For 7 films with (110) faces that contain silicon, the electron affinity, surface energy relative to the bulk and H2 and ionisation energy were calculated with PBE in VASP 6.6.1 and are given below.

<table>
<tr><th>crystal</th><th>crystal structure</th><th>film</th><th>electron affinity (eV)</th><th>surface energy against bulk and H2 (J/m²)</th><th>ionisation energy (eV)</th></tr>
<tr><td>SiC(110)</td><td>zinc blende</td><td>4.6 Å, H-capped</td><td>2.5</td><td>-0.082</td><td>5.243</td></tr>
<tr><td>Si2Sn(110)</td><td>Imma</td><td>3.9 Å, H-capped</td><td>2.8</td><td>0.187</td><td>5.752</td></tr>
<tr><td>SiSn(110)</td><td>zinc blende</td><td>6.4 Å, H-capped</td><td>3.4</td><td>0.281</td><td>4.742</td></tr>
<tr><td>SiGe(110)</td><td>zinc blende</td><td>9.8 Å, H-capped</td><td>3.4</td><td>0.236</td><td>4.542</td></tr>
<tr><td>SiGe2Sn(110)</td><td>I-42d</td><td>8.3 Å, H-capped</td><td>3.6</td><td>0.325</td><td>4.588</td></tr>
<tr><td>Si(110)</td><td>diamond</td><td>11.6 Å, H-capped</td><td>3.7</td><td>0.141</td><td>4.704</td></tr>
<tr><td>SiGeSn2(110)</td><td>C2/m</td><td>18.3 Å, H-capped</td><td>4.2</td><td>0.446</td><td>4.537</td></tr>
</table>

In the table, SiC(110) has the smallest electron affinity, 2.5 eV, and SiGeSn2(110) the largest, 4.2 eV. Electron affinity and ionisation energy mostly move in opposite directions in this set. Compare Si(110) and SiGe(110): electron affinity 3.7 eV and 3.4 eV, ionisation energy 4.704 eV and 4.542 eV. Despite the larger electron affinity, Si(110) has the higher ionisation energy. Splitting the table into the 3 crystals that contain germanium and the rest gives mean electron affinities of 3.7 eV and 3.1 eV.